Table of maximum gap near the Fermi level and distance to the site's neighbours for point defects in crystals that contain antimony

This log entry collects the maximum gap near the Fermi level and distance to the site's neighbours of 11 point defects in crystals that contain antimony, calculated at the PBE level in VASP.

```
crystal,crystal structure,defect,max. gap near the Fermi level (eV),mean distance to neighbours (Å)
BiSbTe2Se,–,"Br-doped, sheet, cell of 20 atoms",0.4,3.08
Bi2Sb2Te3S3,–,"Ti-doped, sheet, cell of 20 atoms",0.9,2.77
K2BiSbO6,R3,"Sn-doped, cell of 40 atoms",1.5,2.11
ScNiSb,half-Heusler,"Ge-doped, cell of 24 atoms",0.3,2.61
Sb2Te2Se,–,"S-doped, sheet, cell of 35 atoms",0.8,2.71
AlGaSbP,R3m,"Mg-doped, cell of 28 atoms",0.4,2.64
BSb,–,"Al-doped, sheet, cell of 32 atoms",0.7,2.60
HgSb2O6,P-31m,"P-doped, cell of 27 atoms",0.6,1.75
Sb2S3,–,"12.5% Cd, sheet",1.1,2.70
Sb2Te2S,–,"Si-doped, sheet, cell of 30 atoms",0.4,2.81
GaAlSb2,R3m,"Se-doped, cell of 28 atoms",0.2,2.65
```

Knowing the distance to the site's neighbours of a crystal here says little about its maximum gap near the Fermi level.